This table holds elastic constant C44 and maximum zone-centre phonon frequency without LO shift for 18 crystals that contain silver, each obtained from EAM calculations run in LAMMPS.

| crystal | C44 (GPa) | max. phonon at Γ, no LO shift (cm⁻¹) |
|---|---|---|
| AgAu4 (R-3m) | 25.2 | 141.35 |
| FeCoAgPb (F-43m) | 29.9 | 164.31 |
| Ag3Pt (Cu3Au type) | 64.3 | 192.68 |
| AgPd3 (I4/mmm) | 62.5 | 205.99 |
| TiAg2Au (P4/mmm) | 55.3 | 207.18 |
| CoAg2 (I4/mmm) | 67.5 | 212.26 |
| NiAg3 (P-6m2) | 28.0 | 213.62 |
| AlCuAgPt (F-43m) | 41.4 | 219.78 |
| NiAg (WC type) | 31.6 | 226.08 |
| Ta2Cu3Ag (P3m1) | 13.6 | 231.53 |
| Cu2AgPt (I4/mmm) | 78.1 | 237.78 |
| AlNiCuAg (F-43m) | 45.2 | 243.29 |
| TiAlAg (P3m1) | 16.1 | 243.99 |
| AlCuAg (I4mm) | 37.0 | 248.69 |
| CoCu2Ag (R3m) | 28.5 | 259.58 |
| AlCu2Ag (R-3m) | 2.4 | 265.98 |
| Co2CuAg (R3m) | 35.1 | 281.41 |
| Co2CuAg (P3m1) | 34.1 | 285.18 |

Cu2AgPt has the highest elastic constant C44 in the table, 78.1 GPa, and AlCu2Ag the lowest, 2.4 GPa. Sorting by maximum zone-centre phonon frequency without LO shift gives no recognizable pattern in elastic constant C44.